Using CP2K at the PBE level, we obtain the density of states near the Fermi level and work function of 12 films with (110) faces, listed in the table. The structures come from a prior relaxation with PBEsol.

| crystal | crystal structure | film | DOS within 0.2 eV of the Fermi level (states/eV per atom) | work function (eV) |
|---|---|---|---|---|
| Li2GaPt(110) | F-43m | 4.2 Å | 0.34 | 3.5 |
| Ni2Mo(110) | Immm | 10.5 Å | 0.85 | 5.0 |
| WMoSi3Ge(110) | P4mm | 9.1 Å | 0.48 | 4.4 |
| HfTa2C3(110) | I4/mmm | 9.0 Å | 0.22 | 3.4 |
| ScVSi4(110) | F222 | 6.2 Å | 0.69 | 4.0 |
| TiRu(110) | CsCl type | 8.6 Å | 0.72 | 4.6 |
| LaIrP(110) | I4_1md | 5.8 Å | 0.49 | 3.3 |
| ZrTaSi4(110) | F222 | 6.4 Å | 0.57 | 4.2 |
| Ta2V(110) | I4/mmm | 9.0 Å | 1.42 | 4.9 |
| TiIn(110) | P4/mmm | 8.4 Å | 1.21 | 4.1 |
| TaVC2(110) | P4/mmm | 10.8 Å | 0.53 | 4.0 |
| TiAlNiRu(110) | P4mm | 4.3 Å | 0.74 | 4.6 |

Ta2V(110) has the highest density of states near the Fermi level in the table (1.42 states/eV per atom), and HfTa2C3(110) has the lowest density of states near the Fermi level (0.22 states/eV per atom). Crystals with a higher density of states near the Fermi level mostly have a larger work function as well. ScVSi4(110) departs from this tendency. Its density of states near the Fermi level is higher than that of WMoSi3Ge(110) (0.69 states/eV per atom against 0.48 states/eV per atom), but its work function is smaller (4.0 eV against 4.4 eV).